This table lists the change in volume per atom and distance to the site's neighbours of 18 point defects in crystals that contain oxygen. The values were calculated with PET-OMAD-S in UPET.

| crystal | crystal structure | defect | change in volume (%) | mean distance to neighbours (Å) |
|---|---|---|---|---|
| MgZn3O4 | P3m1 | 16.7% Al | 2.85 | 1.8604 |
| InAgO2 | R-3m | Ge-doped, cell of 28 atoms | -2.77 | 1.9424 |
| AuBiO3 | Ama2 | 16.7% N | -0.66 | 1.9583 |
| GaInO3 | R32 | 25% Ge | 0.80 | 1.9674 |
| BaSrNb2O6 | P4/mmm | 16.7% N | 0.10 | 1.9993 |
| CaCuO2 | P4/mmm | 25% Ag | 3.70 | 2.0573 |
| InCuO2 | R-3m | 14.3% Sn | -0.01 | 2.1023 |
| Hg6Si2O7 | C2/m | 8.33% Cd | -0.82 | 2.1148 |
| Ag5Pb2O6 | P-31m | In-doped, cell of 26 atoms | -2.18 | 2.1857 |
| SnO2 | Pbcn | 6.25% F | 2.11 | 2.2166 |
| CaCu2O3 | Pmmn | In-doped, cell of 48 atoms | -0.83 | 2.2231 |
| NbNO | P2_1/c | 25% P | 12.30 | 2.2685 |
| Mg2ZnO3 | P-3m1 | Sn-doped, +1.2% biaxial strain in the (0001) plane, cell of 24 atoms | 3.63 | 2.2867 |
| Sr2TiNbO6 | P4/mmm | 16.7% As | 18.04 | 2.2968 |
| ScTaPb2O6 | Pmm2 | Bi-doped, cell of 40 atoms | -0.02 | 2.4683 |
| BiVO4 | I4_1/a | Pb-doped, cell of 24 atoms | 0.65 | 2.4944 |
| Ba6NO3F2 | C2/m | La-doped, cell of 36 atoms | -1.01 | 2.7389 |
| BaSnO3 | cubic perovskite | Rb-doped, cell of 35 atoms | -0.26 | 2.9910 |

The change in volume per atom does not show a clear connection to the distance to the site's neighbours here. A mean change in volume per atom of 10.15 % is found for the 3 crystals that contain niobium. The remaining crystals give a mean of 0.35 %.